# Crystals that contain arsenic: estimated Vickers hardness and transverse speed of sound

What follows is a table of estimated Vickers hardness and transverse speed of sound for 9 crystals that contain arsenic, computed with PET-MAD-S 1.6 in UPET 0.3.1. The mean atomic mass is fixed by the formula, so it is not something the calculations produced. Whether all of these crystals can be made is not something these calculations show. Some of them exist only on paper.

| crystal | estimated Vickers hardness (GPa) | mean atomic mass (u) | transverse speed of sound (km/s) |
|---|---|---|---|
| B4As2PN (R3m) | 12.8 | 29.8 | 4.4 |
| Al3B2AsP4 (R3m) | 9.5 | 30.1 | 4.7 |
| Al2Ga4In2As5N3 (Pm) | 7.0 | 61.2 | 2.9 |
| In4B2As3P3 (Cm) | 6.2 | 66.5 | 2.8 |
| Al5GaSb5As (Pmm2) | 4.4 | 74.0 | 2.6 |
| AlIn5As6 (P-4m2) | 4.0 | 87.6 | 2.2 |
| Al2In6Sb2As5P (Imm2) | 3.9 | 87.0 | 2.2 |
| GaIn2Sb2As (P3m1) | 3.8 | 103.0 | 2.1 |
| In4Sb2AsP (P3m1) | 3.6 | 101.1 | 2.1 |

The estimated Vickers hardness ranges from 3.6 GPa for In4Sb2AsP up to 12.8 GPa for B4As2PN. On the whole, the estimated Vickers hardness goes up with the transverse speed of sound: where the transverse speed of sound is higher, the estimated Vickers hardness is mostly higher too. The tendency does not hold for Al3B2AsP4 and B4As2PN. Although Al3B2AsP4 has a higher transverse speed of sound (4.7 km/s against 4.4 km/s), its estimated Vickers hardness (9.5 GPa) is lower than that of B4As2PN (12.8 GPa). Among the 3 crystals that contain boron, the estimated Vickers hardness averages 9.5 GPa, while the other crystals average 4.5 GPa.